Crystals of space group R3m: computed mean nearest-neighbour distance and formation energy

Calculations with r2SCAN+SOC, carried out in the unnamed code, give the mean nearest-neighbour distance and formation energy of the 12 crystals of space group R3m listed below. The mean atomic mass in the table is not a result of the calculations but follows from the formula.

| crystal | mean atomic mass (u) | mean nearest-neighbour distance (Å) | formation energy (eV/atom) |
|---|---|---|---|
| ScBN2 | 20.9 | 1.70 | -0.786 |
| Ga4BSb2As3 | 75.8 | 2.41 | -0.181 |
| GaMo2C | 68.4 | 2.27 | -0.150 |
| Sn4TeSeS6 | 72.8 | 2.62 | -0.432 |
| AlBN2 | 16.5 | 1.64 | -1.084 |
| Ga3InBAs5 | 70.9 | 2.36 | -0.209 |
| Ti7NbC4 | 39.7 | 2.10 | -0.765 |
| ZnAlSbSe | 73.3 | 2.51 | -0.526 |
| Ga3InBBi5 | 138.0 | 2.67 | 0.248 |
| Ti7TaC4 | 47.0 | 2.10 | -0.774 |
| ZnPbSeS | 95.9 | 2.52 | -0.576 |
| TaMoCN | 75.7 | 2.13 | -0.543 |

A tendency can be seen for the mean nearest-neighbour distance to be larger in crystals whose mean atomic mass is higher. Ga4BSb2As3 and Sn4TeSeS6 run against this tendency: the mean atomic mass of Ga4BSb2As3 is higher (75.8 u against 72.8 u), yet its mean nearest-neighbour distance is smaller (2.41 Å against 2.62 Å). Another counterexample is provided by TaMoCN and Ga3InBAs5. With 75.7 u, TaMoCN has a higher mean atomic mass than Ga3InBAs5, which has 70.9 u, but the mean nearest-neighbour distance of TaMoCN, 2.13 Å, is smaller than that of Ga3InBAs5, 2.36 Å. Among these crystals, the largest mean nearest-neighbour distance belongs to Ga3InBBi5 (2.67 Å) and the smallest mean nearest-neighbour distance to AlBN2 (1.64 Å).